**Results for crystals that contain titanium: density and volume per atom**

Below: density and volume per atom for 7 crystals that contain titanium, as calculated with PBE+D3 in ABINIT 10.8.3. Mean atomic mass was not a result of the runs. It was worked out from each formula.

| crystal | structure | density (g/cm³) | volume per atom (Å³) | mean atomic mass (u) |
|---|---|---|---|---|
| TiAu | WC type | 12.45 | 16.3 | 122.42 |
| TiRh | P4/mmm | 8.68 | 14.4 | 75.39 |
| TiAs | NiAs type | 5.90 | 17.3 | 61.39 |
| TiB2 | P6/mmm | 4.59 | 8.4 | 23.16 |
| TiSi | Cmmm | 4.49 | 14.1 | 37.98 |
| TiAs | zinc blende | 4.35 | 23.4 | 61.39 |
| TiSi2 | Cmcm | 4.16 | 13.8 | 34.68 |

At the top of the range for volume per atom stood TiAs (zinc blende) with 23.4 Å³, and at the bottom stood TiB2 with 8.4 Å³. Crystals with a higher mean atomic mass mostly had a larger volume per atom as well. Against this tendency, the volume per atom of TiAu (16.3 Å³) was smaller than that of TiAs (zinc blende) (23.4 Å³), even though TiAu had the higher mean atomic mass (122.42 u against 61.39 u).